Here are 6 crystals of space group P-6m2. For each one we give the bulk modulus, Poisson's ratio and lattice parameter a, calculated with RPBE in SIESTA.

| crystal | bulk modulus (GPa) | Poisson's ratio | a (Å) |
|---|---|---|---|
| MgCd3 | 37.8 | 0.3695 | 3.27 |
| MgPb3 | 32.3 | 0.4014 | 3.60 |
| RbPb2PBr2 | 24.6 | 0.2905 | 4.40 |
| NaAuHg | 36.5 | 0.3380 | 4.95 |
| NaLiHg | 17.7 | 0.2951 | 4.97 |
| Ba2AgAuBi2 | 34.1 | 0.2497 | 5.08 |

MgPb3 has the highest Poisson's ratio in the table, at 0.4014. Ba2AgAuBi2 has the lowest Poisson's ratio, at 0.2497. The Poisson's ratio and the lattice parameter a mostly move in opposite directions here. Where the Poisson's ratio is higher, the lattice parameter a is usually smaller. MgPb3 and MgCd3 break the pattern. MgPb3 has the higher Poisson's ratio, at 0.4014 against 0.3695. Its lattice parameter a, 3.60 Å, is larger than the 3.27 Å of MgCd3.